# Crystals of space group Pm-3m and their elastic constant C12 and formation energy

This table gives elastic constant C12 and formation energy for 10 crystals of space group Pm-3m. The values are not measured. They were calculated with LDA, using GPAW 26.7.0. The mean atomic mass in the table is not a result of the calculations. It follows directly from the chemical formula.

```
crystal   mean atomic mass (u)  C12 (GPa)  formation energy (eV/atom)
HfAg3C                   102.8      146.4                      0.8725
ScAg3C                    76.1       98.5                      0.5462
YAg3C                     84.9      111.1                      0.5053
Ta3InC                   133.9      207.0                     -0.0716
CeB6                      29.3       19.8                     -0.4966
LaB6                      29.1       28.7                     -0.5689
LaBi3Se4                 135.2       37.8                     -0.6085
Ti3InC                    54.1       87.3                     -0.6486
Sc3InC                    52.3       46.5                     -0.7663
LaY3Se4                   90.2       19.4                     -1.9219
```

Ta3InC has the highest elastic constant C12, 207.0 GPa. LaY3Se4 has the lowest, 19.4 GPa. Crystals with a higher formation energy mostly have a higher elastic constant C12 as well. This is a tendency, not a strict rule. CeB6 and Ti3InC do not follow this tendency. CeB6 has the higher formation energy (-0.4966 eV/atom against -0.6486 eV/atom), but its elastic constant C12 is lower (19.8 GPa against 87.3 GPa).